### Computed lattice parameter a, maximum zone-centre phonon frequency without LO shift, minimum optical phonon frequency and density of states near the Fermi level for crystals of space group I4mm that contain germanium

The table lists the lattice parameter a, maximum zone-centre phonon frequency without LO shift, minimum optical phonon frequency and density of states near the Fermi level of 9 crystals of space group I4mm that contain germanium, calculated with HSE06 in the unnamed plane-wave code.

| crystal | a (Å) | max. phonon at Γ, no LO shift (cm⁻¹) | min. optical phonon at Γ (cm⁻¹) | DOS within 0.2 eV of the Fermi level (states/eV per atom) |
|---|---|---|---|---|
| SrAuGe3 | 4.5799 | 221.7 | 73 | 0.2 |
| SrAgGe3 | 4.5598 | 218.2 | 70 | 0.2 |
| SrCuGe3 | 4.4650 | 228.3 | 94 | 0.2 |
| BaAl2AuGe | 4.4502 | 283.7 | 84 | 0.3 |
| SrRhGe3 | 4.4470 | 240.5 | 104 | 0.3 |
| SrNiGe3 | 4.3351 | 234.3 | 109 | 0.3 |
| ZrTi3Ge2 | 3.7418 | 341.8 | 118 | 0.7 |
| Ti3NbGe2 | 3.6599 | 384.9 | 120 | 0.6 |
| Ti3TaGe2 | 3.6567 | 392.2 | 109 | 0.5 |

The maximum zone-centre phonon frequency without LO shift tends to fall as the lattice parameter a rises across the table. BaAl2AuGe and SrNiGe3 are one exception to this tendency: BaAl2AuGe has the larger lattice parameter a (4.4502 Å against 4.3351 Å), yet its maximum zone-centre phonon frequency without LO shift is higher (283.7 cm⁻¹ against 234.3 cm⁻¹). Among these crystals, the lattice parameter a is largest for SrAuGe3 (4.5799 Å) and smallest for Ti3TaGe2 (3.6567 Å). Replacing one element by the next in its group increases the lattice parameter a each time: SrCuGe3 4.4650 Å, SrAgGe3 4.5598 Å, SrAuGe3 4.5799 Å.